**Results for crystals that contain indium: longitudinal speed of sound, elastic constant C33 and isotopically pure lattice thermal conductivity at 300 K**

Each of the 6 crystals that contain indium in the table has its longitudinal speed of sound, elastic constant C33 and isotopically pure lattice thermal conductivity at 300 K listed, as calculated with PBEsol in VASP.

\begin{tabular}{lrrr}
\hline
crystal & longitudinal speed of sound (km/s) & C33 (GPa) & lattice thermal conductivity at 300 K, single isotopes (W/(m K)) \\
\hline
Sc2InN3 (P3m1) & 6.63 & 230.85 & 46.8 \\
ScGaIn2N4 (R-3m) & 6.82 & 383.08 & 3.4 \\
AlIn4Sb5 (R3m) & 3.68 & 83.48 & 9.3 \\
InAsS4 (I-4) & 3.02 & 30.03 & 1.6 \\
Al2GaInSb4 (P3m1) & 4.11 & 102.76 & 11.9 \\
AlInP2 (R3m) & 5.84 & 144.41 & 35.6 \\
\hline
\end{tabular}

No crystal here exceeds the longitudinal speed of sound of ScGaIn2N4, which is 6.82 km/s, and none falls below that of InAsS4, which is 3.02 km/s. Ranking the crystals by elastic constant C33 gives the same ranking as by longitudinal speed of sound, with no crystal out of place.